## Results for films that contain yttrium: band gap and ionisation energy

We look at 17 films that contain yttrium in this table. The band gap and ionisation energy were calculated with PBEsol, using VASP.

| crystal | crystal structure | film | band gap (eV) | ionisation energy (eV) |
|---|---|---|---|---|
| Y2Sc3N5(100) | C2/m | 19.0 Å | 0.3 | 3.10 |
| YScInN3(11-20) | P3m1 | 5.0 Å | 0.5 | 3.62 |
| Y2Sc2InN5(110) | I4mm | 4.7 Å | 0.6 | 3.21 |
| YAl2InN4(11-20) | R3m | 4.7 Å | 1.0 | 4.35 |
| Y2ScInN4(11-20) | R-3m | 6.7 Å | 1.0 | 3.61 |
| YScAl2N4(11-20) | R-3m | 6.2 Å | 1.4 | 3.57 |
| YCuSO(11-20) | R3m | 7.6 Å | 1.7 | 4.12 |
| Y2AlGaN4(010) | Cm | 3.5 Å | 1.8 | 3.82 |
| NaLiY2Se4(010) | C2/m | 8.1 Å | 2.0 | 5.00 |
| YGaO3(001) | C2/m | 6.0 Å | 2.2 | 6.41 |
| LaY3O6(010) | Cm | 5.5 Å | 2.5 | 3.94 |
| Y3AlO6(010) | Cm | 5.2 Å | 2.7 | 4.73 |
| LaY2ScO6(010) | – | 8 Å, Sc at the surface | 2.8 | 4.91 |
| YVO4(100) | I4_1/amd | 7.1 Å | 3.1 | 7.35 |
| LuYO3(11-20) | P6_3/mmc | 3.6 Å | 3.1 | 5.19 |
| Y2O3(0001) | P-3m1 | 17.3 Å | 4.2 | 6.36 |
| YPO4(100) | – | 10 Å, O at the surface | 5.0 | 7.31 |

The highest ionisation energy belongs to YVO4(100) (7.35 eV). The lowest ionisation energy belongs to Y2Sc3N5(100) (3.10 eV). In most cases a larger band gap goes with a higher ionisation energy. The tendency does not always hold. For Y2AlGaN4(010) the band gap is 1.8 eV, for YAl2InN4(11-20) it is 1.0 eV. The ionisation energy of Y2AlGaN4(010) is 3.82 eV, which is lower than the 4.35 eV of YAl2InN4(11-20). The mean ionisation energy is 3.61 eV for the 7 crystals that contain nitrogen. It is 5.53 eV for all the others.